### Band gaps of crystals of space group Pm that contain sulfur

For 10 crystals of space group Pm that contain sulfur, the table gives the band gaps as calculated with PBE+rVV10L using VASP. Relaxation of the crystal structures was done first, with PBE+D3(BJ). Unlike the other columns, the mean atomic mass follows directly from the formula.

```
crystal	band gap (eV)	mean atomic mass (u)
GaInSeS	0.668	73.89
TaMo3Se3S5	0.000	72.17
NbInSe2S2	0.000	71.63
WMo3Se3S5	0.725	72.41
NbSeS	0.000	67.98
W3MoTe7S	0.000	131.06
ReWS4	0.000	83.05
MoSeS	0.657	68.99
Mo4Te3Se2S3	0.580	85.06
Mo4Te3S5	0.204	77.24
```

The mean atomic mass and the band gap vary here without a clear connection. A near match in mean atomic mass (71.63 u for NbInSe2S2, 72.41 u for WMo3Se3S5) comes with a clear gap in band gap (0.000 eV against 0.725 eV).